# The formation energy, density and mean nearest-neighbour distance of crystals of four elements

This table collects the calculated formation energy, density and mean nearest-neighbour distance of 15 crystals of four elements. All values come from PET-OMAD-S calculations carried out in UPET.

```
crystal              formation energy (eV/atom)  density (g/cm³)  mean nearest-neighbour distance (Å)
YScAl2N4 (P2/m)                         -1.5171              4.8                                 2.14
KSr2AsI2 (P-6m2)                        -1.4429              4.1                                 3.28
ZrHfSiN3 (I4mm)                         -1.2387              8.9                                 2.03
ZrNb2RuN4 (P-6m2)                       -0.8785              8.5                                 2.18
Sc3Cu2AuSi3 (Amm2)                      -0.7713              6.4                                 2.54
Zn2SiGeN4 (Pc)                          -0.6290              5.5                                 1.85
MgZn5Te3S3 (P31m)                       -0.5913              4.8                                 2.43
Al7Cu3Ir2Ru2 (P4mm)                     -0.5671              8.8                                 2.55
HfAuSiP (P4/nmm)                        -0.5187             11.0                                 2.65
Al2CuAuSe4 (I-4)                        -0.5079              5.8                                 2.42
ZnCd2Hg2S5 (Cm)                         -0.4846              6.0                                 2.45
TiSn3Te4S4 (C2/m)                       -0.4436              5.4                                 2.62
Al2InAs2P (Imm2)                        -0.3780              4.1                                 2.42
Al4SbAs2P (Pmm2)                        -0.3669              3.6                                 2.44
GaIn4Sb3As2 (Cm)                        -0.1259              5.6                                 2.63
```

No clear pattern links the formation energy to the density in these data.